### The Young's modulus and lattice parameter a of crystals with the bcc structure from calculation

Here we turn to 13 crystals with the bcc structure. Their Young's modulus and lattice parameter a, as listed in the table, come from calculations with PET-OMAD-S performed in UPET.

| crystal | Young's modulus (GPa) | a (Å) |
|---|---|---|
| Ca | 19.87 | 4.311 |
| Nb | 63.39 | 3.274 |
| Be | 130.01 | 2.497 |
| Na | 5.93 | 4.169 |
| Sb | 42.64 | 3.730 |
| Mo | 247.50 | 3.130 |
| Cr | 247.61 | 2.811 |
| W | 314.44 | 3.155 |
| Bi | 23.46 | 3.910 |
| Ta | 73.69 | 3.281 |
| Tl | 16.08 | 3.848 |
| Sr | 19.62 | 4.674 |
| Li | 9.00 | 3.433 |

Where the lattice parameter a is larger, the Young's modulus is usually lower. The tendency is not without exceptions. Thus Ca has a larger lattice parameter a than Li (4.311 Å against 3.433 Å), yet its Young's modulus is higher: 19.87 GPa compared with 9.00 GPa. In the case of W and Be, the trend fails as well. With 3.155 Å, the lattice parameter a of W is larger than that of Be (2.497 Å), whereas the Young's modulus of W, at 314.44 GPa, is higher than the 130.01 GPa of Be. The largest lattice parameter a in the table, 4.674 Å, belongs to Sr, whereas Be has the smallest, 2.497 Å.